# Crystals of space group R-3m: calculated volume per atom and density

Here we look at 11 crystals of space group R-3m. Their volume per atom and density, as listed below, are results of calculations with CHGNet 0.3.0, performed in the chgnet package.

```
crystal    volume per atom (Å³)  density (g/cm³)
MgSi2                     19.50              2.3
B                          7.31              2.5
KLiI2O8                   16.91              3.5
NaTiO2                    10.75              4.0
NaNiO2                    10.27              4.6
RbSmTe2                   39.84              5.1
Sn2SeS                    26.39              5.5
Cd2SeS                    22.44              6.2
Th2Co17                   12.86             10.0
NiRu                      12.64             10.5
Ta2NbW2C5                 11.04             13.3
```

The volume per atom ranges from 7.31 Å³ for B to 39.84 Å³ for RbSmTe2. In this table, density and volume per atom show no clear relation to each other. The density of a crystal is its mean atomic mass divided by its volume per atom. With the mass in u and the volume in Å³, multiplying the result by 1.6605 gives the density in g/cm³.